Here are 9 crystals of space group Im-3m that contain aluminium. The lattice parameter a and density in each row come from PBEsol calculations run in VASP.

```
crystal,a (Å),density (g/cm³)
YAl4Ni3,6.1771,5.255
Al4NiPt3,6.0410,11.326
Zn3AlRh4,5.9463,10.026
Ti3AlRh4,6.0954,8.538
Al4Ni3Ru,5.7907,6.586
Sc4Al3Ru,6.6065,4.168
Y3Al4Ni,6.9003,4.380
Sc3Al4Ni,6.5127,3.625
Ta3NbAl12,7.9387,6.369
```

The lattice parameter a ranges from 5.7907 Å for Al4Ni3Ru up to 7.9387 Å for Ta3NbAl12. Crystals with a larger lattice parameter a mostly have a lower density. Compare Ta3NbAl12 and Sc3Al4Ni. The lattice parameter a of Ta3NbAl12 is larger, 7.9387 Å against 6.5127 Å, but its density is higher: 6.369 g/cm³ against 3.625 g/cm³. Same lattice parameter a within a small margin, 6.1771 Å for YAl4Ni3 and 6.0954 Å for Ti3AlRh4, but a clear gap in density: 5.255 g/cm³ and 8.538 g/cm³.